# Point defects in crystals that contain silicon: maximum atomic spin moment and maximum gap near the Fermi level

Here are 14 point defects in crystals that contain silicon. For each one the table gives the maximum atomic spin moment and maximum gap near the Fermi level. These are calculated values, from PBE0@PBE runs in GPAW. The structures were relaxed beforehand with r2SCAN.

| crystal | crystal structure | defect | max. spin moment of an atom (μB) | max. gap near the Fermi level (eV) |
|---|---|---|---|---|
| Si2GeN4 | Pm | Sb-doped, cell of 28 atoms | 0.2 | 2.1 |
| Si2N2O | Cmc2_1 | Sb-doped, cell of 30 atoms | 0.2 | 2.3 |
| SiGe5N8 | I-4 | N interstitial, cell of 29 atoms | 0.2 | 2.4 |
| YTaSi2O8 | I-4 | Si vacancy (site 1 of 2), cell of 23 atoms | 0.4 | 2.7 |
| Si5GeN8 | Pm | C-doped, cell of 28 atoms | 0.2 | 3.1 |
| SiGeO4 | C222_1 | P-doped, cell of 24 atoms | 0.3 | 3.4 |
| SnSiO4 | Cmmm | 12.5% N | 0.3 | 3.6 |
| Mg2SiO4 | P-3m1 | F-doped, cell of 42 atoms | 0.3 | 3.6 |
| Hf2SiGeO8 | I-4 | Ta-doped, cell of 24 atoms | 0.7 | 3.8 |
| SiO2 | C2/c | N-doped, cell of 24 atoms | 0.3 | 3.9 |
| Li2SiO3 | Cmc2_1 | Si vacancy, cell of 35 atoms | 0.6 | 3.9 |
| Si2GeO6 | C2 | 25% Ga | 0.1 | 5.4 |
| La2Si2O7 | P2_1/m | Cl-doped, cell of 44 atoms | 0.1 | 5.8 |
| Cs2SiF6 | Fm-3m | F vacancy, cell of 35 atoms | 0.2 | 6.0 |

Sorting by maximum atomic spin moment does not sort by maximum gap near the Fermi level. In this set they seem unrelated.